The table below collects the Debye temperature, mean nearest-neighbour distance, Young's modulus and Poisson's ratio for 11 crystals that contain selenium, computed with PET-MAD-S 1.6+D3(BJ) in UPET.

| crystal | elastic Debye temperature (K) | mean nearest-neighbour distance (Å) | Young's modulus (GPa) | Poisson's ratio |
|---|---|---|---|---|
| Rb8SeS3 (Pm-3m) | 153.5 | 3.350 | 20 | 0.3188 |
| Rb4B4Se5S7 (P1) | 197.4 | 2.247 | 26 | 0.2989 |
| Hg4TeSe3 (P-43m) | 131.2 | 2.697 | 33 | 0.3824 |
| Cd4Te3Se (P-43m) | 156.5 | 2.730 | 35 | 0.3601 |
| Li2AgPSe4 (I-42m) | 207.9 | 2.337 | 36 | 0.3435 |
| Cd8TeSe7 (P3m1) | 170.8 | 2.653 | 38 | 0.3694 |
| Mg3Te2Se (I-4m2) | 214.4 | 2.683 | 40 | 0.3361 |
| Sb2Te2Se (C2/m) | 178.3 | 2.889 | 45 | 0.2571 |
| Mg4TeSeS2 (Pm) | 274.9 | 2.496 | 47 | 0.3419 |
| Mg3HgSe2S2 (Pmm2) | 236.9 | 2.495 | 48 | 0.3511 |
| Zn2GeSe2S2 (Fmm2) | 283.4 | 2.296 | 66 | 0.2607 |

On the whole, Debye temperature and mean nearest-neighbour distance pull in opposite directions, in the sense that crystals whose Debye temperature is higher mostly have a smaller mean nearest-neighbour distance. Not every pair fits. With 274.9 K, Mg4TeSeS2 has a higher Debye temperature than Rb4B4Se5S7 (197.4 K), and still its mean nearest-neighbour distance of 2.496 Å is larger than that of Rb4B4Se5S7, 2.247 Å. If you put Sb2Te2Se next to Hg4TeSe3, you see the tendency fail again. The Debye temperature of Sb2Te2Se is higher (178.3 K against 131.2 K), but its mean nearest-neighbour distance (2.889 Å) is larger than that of Hg4TeSe3 (2.697 Å). If we look down the mean nearest-neighbour distance column, Rb8SeS3 has the largest mean nearest-neighbour distance, 3.350 Å, while Rb4B4Se5S7 has the smallest mean nearest-neighbour distance, 2.247 Å.

So keep in mind that some of these crystals exist only on paper. Calculations of this kind cannot say whether all of them can be made.